### Debye temperature, Poisson's ratio and shear modulus for a set of crystals that contain germanium: calculated values

Calculations with PET-MAD-S 1.6 in UPET were carried out for 13 crystals that contain germanium. The table gives the resulting Debye temperature, Poisson's ratio and shear modulus.

| crystal | elastic Debye temperature (K) | Poisson's ratio | shear modulus (GPa) |
|---|---|---|---|
| GaGeSn2 (Cm) | 209 | 0.3273 | 21.7 |
| Ge5Te4S (Cm) | 215 | 0.2116 | 21.4 |
| Na2CdGe (F-43m) | 238 | 0.2684 | 17.9 |
| LuPdGe (P6_3mc) | 259 | 0.3159 | 44.6 |
| GeO2 (P3_121) | 343 | 0.2247 | 26.2 |
| Hf3Rh3Si2Ge (P-6) | 370 | 0.2817 | 89.0 |
| Zr2Ge2PBr (P4mm) | 390 | 0.2414 | 63.6 |
| Si4GeSn (C222) | 403 | 0.2535 | 44.0 |
| CaGe6N8 (Imm2) | 488 | 0.2261 | 59.7 |
| TaWSi3Ge (Cm) | 507 | 0.1710 | 142.3 |
| NbW2Si5Ge (I4mm) | 572 | 0.1650 | 157.6 |
| SiGe4SnN8 (I-4) | 618 | 0.2889 | 99.9 |
| Si3GeC2 (Cmc2_1) | 766 | 0.2006 | 115.2 |

The highest shear modulus in the table belongs to NbW2Si5Ge (157.6 GPa), the lowest to Na2CdGe (17.9 GPa). In general, the Debye temperature is higher where the shear modulus is higher, with some exceptions. Not every pair follows the trend, however. GaGeSn2 has a higher shear modulus than Na2CdGe, with 21.7 GPa compared with 17.9 GPa, but its Debye temperature of 209 K is lower than the 238 K of Na2CdGe. Among the crystals in the table, 6 contain silicon. Their mean shear modulus is 108.0 GPa, while that of the rest is 36.4 GPa.